Crystals that contain strontium: minimum direct gap and volume per atom

Quantum ESPRESSO was used with LDA to calculate the minimum direct gap and volume per atom of the 10 crystals that contain strontium tabulated below.

| crystal | structure | minimum direct gap (eV) | volume per atom (Å³) |
|---|---|---|---|
| SrHfO3 | cubic perovskite | 4.02 | 13.481 |
| SrLaAlO4 | I4mm | 3.18 | 12.185 |
| Sr2HfTiO6 | I4/m | 2.87 | 12.275 |
| Sr3Ti2PbO9 | P-3m1 | 2.79 | 12.441 |
| LiSrH3 | cubic perovskite | 2.54 | 10.114 |
| Sr2ZrTiO6 | Fm-3m | 2.46 | 12.560 |
| Sr2TiO4 | I4/mmm | 2.15 | 12.933 |
| Sr2LaNbO6 | Amm2 | 1.84 | 16.802 |
| Sr2AsI | R-3m | 1.31 | 33.130 |
| Sr2FeI6 | Fm-3m | 0.45 | 31.396 |

Across the set, minimum direct gap ranges from 0.45 eV for Sr2FeI6 to 4.02 eV for SrHfO3. On the whole, minimum direct gap and volume per atom move in opposite directions: where the minimum direct gap is larger, the volume per atom tends to be smaller.

One counter-example is SrHfO3, whose minimum direct gap of 4.02 eV is larger than the 2.54 eV of LiSrH3. Even so, its volume per atom is larger, at 13.481 Å³ compared with 10.114 Å³. The mean minimum direct gap is 2.76 eV for the 7 crystals that contain oxygen and 1.43 eV for those that do not.